**Table of minimum direct gap and electron affinity for films that contain potassium**

The table lists minimum direct gap and electron affinity for 10 films that contain potassium, calculated with PBE in CP2K.

| crystal | crystal structure | film | minimum direct gap (eV) | electron affinity (eV) |
|---|---|---|---|---|
| KNaY2F8(11-20) | – | 8 Å, Na at the surface | 6.54 | 1.492 |
| KAlHF3(100) | – | 7 Å, H at the surface | 5.91 | 1.517 |
| K2TiF6(10-10) | P-3m1 | 5.0 Å | 4.68 | 2.484 |
| KCl(110) | rock salt | 11.3 Å | 4.25 | 1.488 |
| KCdCl3(010) | Pnma | 4.1 Å | 4.22 | 3.372 |
| K5Br2Cl3(100) | C2/m | 19.9 Å | 3.75 | 2.512 |
| K2PtF6(10-10) | P-3m1 | 15.3 Å | 2.43 | 3.367 |
| KAg3Se2(110) | C2/m | 12.7 Å | 1.58 | 3.316 |
| KInTe2(101) | I4/mcm | 8.5 Å | 1.44 | 3.409 |
| KAlMo2O8(10-10) | P-3m1 | 4.9 Å | 0.75 | 5.772 |

The largest electron affinity in the table belongs to KAlMo2O8(10-10), at 5.772 eV. At the other end is KCl(110), with 1.488 eV. There is a tendency for the minimum direct gap to be smaller in crystals whose electron affinity is larger.

An exception appears with KAlHF3(100) (electron affinity 1.517 eV, minimum direct gap 5.91 eV) and KCl(110) (electron affinity 1.488 eV, minimum direct gap 4.25 eV): the crystal with the larger electron affinity, KAlHF3(100), has the larger minimum direct gap. KCdCl3(010) and KAg3Se2(110) also go against the tendency. The electron affinity of KCdCl3(010) is larger, at 3.372 eV compared with 3.316 eV for KAg3Se2(110), but its minimum direct gap is larger, with 4.22 eV against 1.58 eV. KCdCl3(010) and KAg3Se2(110) have nearly the same electron affinity (3.372 eV and 3.316 eV) but clearly different minimum direct gaps: 4.22 eV and 1.58 eV.